For 8 crystals of three elements, the density and volume per atom were calculated with MACE-MPA-0 using MACE, and the results are collected in the table below.

```
crystal              density (g/cm³)  volume per atom (Å³)
Si5GeN8 (I-4)                  3.836                10.053
Al7GaN8 (Cm)                   3.560                10.806
ZrHfN2 (P3m1)                 10.331                11.963
Y3Si6N11 (P4bm)                4.053                12.071
PrTiO3 (R-3c)                  6.364                12.355
AlCo2Si2 (P-3m1)               5.378                12.413
Pa2SO3 (Pn-3m)                 9.443                15.889
KLiO (half-Heusler)            2.005                17.128
```

The largest volume per atom here is that of KLiO, 17.128 Å³, and the smallest is found for Si5GeN8, 10.053 Å³. No clear trend links the volume per atom to the density in these results. Density equals mean atomic mass over volume per atom. If the mass is given in u and the volume in Å³, the factor 1.6605 converts the result to g/cm³. The 3 crystals that contain oxygen have a mean volume per atom of 15.124 Å³, compared with 11.461 Å³ for the others. Although the volume per atom of ZrHfN2 (11.963 Å³) is almost equal to that of Y3Si6N11 (12.071 Å³), their densities differ clearly, at 10.331 g/cm³ and 4.053 g/cm³.